## Computed formation energy, Poisson's ratio and minimum optical phonon frequency for crystals that contain tin

We calculated the formation energy, Poisson's ratio and minimum optical phonon frequency of 13 crystals that contain tin with SevenNet-l3i5, using SevenNet, and collected the results in the table. You can get the mean atomic mass from the formula alone, without any calculation of the crystal.

| crystal | structure | formation energy (eV/atom) | mean atomic mass (u) | Poisson's ratio | min. optical phonon at Γ (cm⁻¹) |
|---|---|---|---|---|---|
| BaSn2PbO6 | Pmm2 | -1.773 | 68 | 0.243 | 35 |
| Si5Ge3Sn4 | Cm | 0.185 | 69 | 0.328 | 40 |
| FeCoSn2 | P6/mmm | -0.104 | 88 | 0.345 | 45 |
| TiSn3S8 | R-3m | -0.594 | 55 | 0.272 | 52 |
| Li4SnS3O | Cmc2_1 | -1.210 | 29 | 0.297 | 54 |
| Li2Sn2O5 | Ccc2 | -1.623 | 37 | 0.318 | 57 |
| ZrHf2SnO8 | Pm | -2.959 | 58 | 0.315 | 60 |
| Co2NiCuSn4 | C2/m | -0.071 | 89 | 0.419 | 64 |
| Cu5PdSn2 | Pmm2 | -0.107 | 83 | 0.415 | 71 |
| MnAlSn | P4/nmm | -0.144 | 67 | 0.240 | 99 |
| CoRu2Sn | Heusler | 0.114 | 95 | 0.422 | 114 |
| SiGeSn2O8 | C2/m | -1.791 | 39 | 0.263 | 122 |
| FeRu2Sn | Heusler | 0.030 | 94 | 0.400 | 126 |

- In most cases a crystal with a higher Poisson's ratio than another also has a higher mean atomic mass.
- One pair that goes against it is Li2Sn2O5 (Poisson's ratio 0.318, mean atomic mass 37 u) and BaSn2PbO6 (Poisson's ratio 0.243, mean atomic mass 68 u). Li2Sn2O5 has the higher Poisson's ratio, yet its mean atomic mass is lower.
- Likewise, Li4SnS3O has a higher Poisson's ratio than MnAlSn (0.297 and 0.240), while its mean atomic mass is lower (29 u and 67 u).